The table lists the refractive index and minimum direct gap of 11 crystals that contain sulfur, which I calculated with r2SCAN in the unnamed code.

```
crystal     structure  long-wavelength refractive index  minimum direct gap (eV)
ScCuS2          I-42d                             2.748                     1.51
ThSO           P4/nmm                             2.589                     1.53
Zn3Cd2SeS4        R3m                             2.377                     1.69
AgGaS2           R-3m                             2.713                     1.70
ZnCu2SiS4      Pmn2_1                             2.588                     1.79
Li2In2SeS3         C2                             2.192                     2.50
AlAgS2          I-42d                             2.294                     2.52
Zn2BeSe2S        P3m1                             2.415                     2.53
BaS         rock salt                             2.092                     2.69
SrS         rock salt                             2.067                     3.40
LiMg2GaS4       I-42m                             2.022                     3.86
```

The minimum direct gap ranges from 1.51 eV for ScCuS2 to 3.86 eV for LiMg2GaS4. Most crystals with a larger minimum direct gap have a lower refractive index. One exception is ZnCu2SiS4: its minimum direct gap is larger than that of Zn3Cd2SeS4 (1.79 eV against 1.69 eV), yet its refractive index is higher (2.588 against 2.377).